We take 11 crystals of 5 elements and compare their elastic constant C44 and elastic constant C33, calculated with PBE using the unnamed plane-wave code.

```
crystal               C44 (GPa)  C33 (GPa)
Mg4Ti2SiGeO12 (R3)        75.29     273.89
Sr2MgNb2PbO9 (P-3m1)      70.32     243.90
CsKPtBr3Cl3 (R3m)          3.97      17.61
HfTiAlCuO6 (R3)           53.63     238.04
Zn4SiGeSn2O12 (R3)        79.25     274.85
Al4In4SbAs3P4 (R3m)       29.05     118.34
LaScAlBiO6 (R3)           43.90     165.68
Lu3ScAl2Ga2O12 (R3)       72.16     188.41
NaLi3Nb2Sb2O12 (R3)      103.58     244.07
BaSrCa2N2Cl2 (R3m)        23.78      93.75
ZnCdGeSnO6 (R3)           22.21      66.03
```

Sort by elastic constant C33 and the elastic constant C44 mostly climbs along, though a few crystals step out of line. Compare Mg4Ti2SiGeO12 and NaLi3Nb2Sb2O12. The elastic constant C33 of Mg4Ti2SiGeO12 is higher (273.89 GPa against 244.07 GPa), but its elastic constant C44 is lower (75.29 GPa against 103.58 GPa). The highest elastic constant C44 belongs to NaLi3Nb2Sb2O12, at 103.58 GPa, and the lowest elastic constant C44 to CsKPtBr3Cl3, at 3.97 GPa.